**Minimum direct gaps for a set of crystals of four elements**

For 13 crystals of four elements, minimum direct gaps were calculated with PBE+U using SIESTA 5.4.2. The results are given below. Structures used here come from an earlier relaxation with LDA. Mean atomic masses are derived from the formulas, not from the calculations.

| crystal | minimum direct gap (eV) | mean atomic mass (u) |
|---|---|---|
| TiMn2SnO6 (R3) | 1.6 | 37 |
| Ba2ZrTiO6 (Amm2) | 3.3 | 51 |
| KLaSn2O6 (P4/mmm) | 2.1 | 51 |
| KLaZr2O6 (Pmm2) | 3.4 | 46 |
| ZrTi2Pb3O9 (Cmmm) | 2.5 | 64 |
| Ti2SnPb3O9 (Cmmm) | 2.7 | 65 |
| NaLaTi2O6 (P4/mmm) | 2.6 | 35 |
| Mg2TiGeO6 (R3) | 3.7 | 27 |
| La2Ag2Ge3O10 (I4/mmm) | 0.9 | 51 |
| Li2TiMoO6 (R-3) | 2.0 | 25 |
| Li2ZrMoO6 (R-3) | 2.3 | 30 |
| KLaHf2O6 (Pmm2) | 3.7 | 63 |
| La2Hf3Ag2O10 (I4/mmm) | 1.9 | 70 |

No clear relation between minimum direct gap and mean atomic mass is seen in this table.